## Data brief on crystals of three elements: densities of states near the Fermi level

I ran AM05 calculations in Quantum ESPRESSO on 18 crystals of three elements, and the table below collects their densities of states near the Fermi level. Structures had been relaxed with r2SCAN prior to these runs. I took the mean atomic mass from the formula, not from the calculations.

| crystal | structure | mean atomic mass (u) | DOS within 0.2 eV of the Fermi level (states/eV per atom) |
|---|---|---|---|
| TaCo6Mo | P-6m2 | 79 | 0.99 |
| YMgAg | P-62m | 74 | 0.98 |
| MgSc2Ga2 | P4/mbm | 51 | 0.70 |
| HfNbSi | Ima2 | 100 | 0.59 |
| Ni2CuSn | F-43m | 75 | 0.56 |
| TaNbRh6 | P4/mmm | 111 | 0.53 |
| CuPd2Sn | Heusler | 99 | 0.40 |
| HfTiN2 | Pmmn | 64 | 0.36 |
| Pd3PtSi4 | R3 | 78 | 0.35 |
| VWSi4 | C2/m | 58 | 0.33 |
| Zn2CuPd | P4/mmm | 75 | 0.32 |
| ScBP2 | P-3m1 | 29 | 0.27 |
| Zr2TeC | P6_3/mmc | 81 | 0.25 |
| SrCu4As2 | R-3m | 70 | 0.25 |
| GePb2C | R3m | 125 | 0.24 |
| GeSnPb | Imm2 | 133 | 0.15 |
| MgTiSe3 | Cm | 62 | 0.14 |
| TaVN2 | Imm2 | 65 | 0.10 |

The density of states near the Fermi level does not follow the mean atomic mass in any clear way here. YMgAg and Ni2CuSn have nearly the same mean atomic mass (74 u and 75 u), but clearly different densities of states near the Fermi level: 0.98 states/eV per atom and 0.56 states/eV per atom.